For 13 crystals that contain hafnium, the band gaps were calculated with r2SCAN using Quantum ESPRESSO, and the results are given below. Before these calculations, all structures had been relaxed with PBE. The mean atomic mass is not a calculated result but follows from the formula.

```
crystal,mean atomic mass (u),band gap (eV)
HfTaNbN3 (Cm),82.39,0.0
HfTaSi2 (Cmmm),103.90,0.0
HfNb2C3 (C2/m),66.72,0.0
HfNb5 (P2/m),107.17,0.0
HfC (P6_3/mmc),95.25,0.0
HfTiTa2N4 (Pmm2),80.54,0.0
HfS2 (I4_1/amd),80.87,0.8
Ba2HfS4 (I4/mmm),83.06,1.0
ZrHfS4 (Pmmn),66.33,1.1
ZrHfTi2O8 (Cmm2),41.12,2.8
Y2ZrHfO7 (Imma),50.87,3.4
HfZnF6 (Fm-3m),44.73,7.2
Li2HfF6 (P-31m),34.04,7.8
```

In this table, the mean atomic mass tends to fall as the band gap rises. Compare Ba2HfS4 and HfNb2C3: the band gap is 1.0 eV for Ba2HfS4 and 0.0 eV for HfNb2C3, yet the mean atomic mass of Ba2HfS4, 83.06 u, is higher than that of HfNb2C3, 66.72 u. The mean band gap is 0.0 eV among the 3 crystals that contain niobium and 2.4 eV among the others.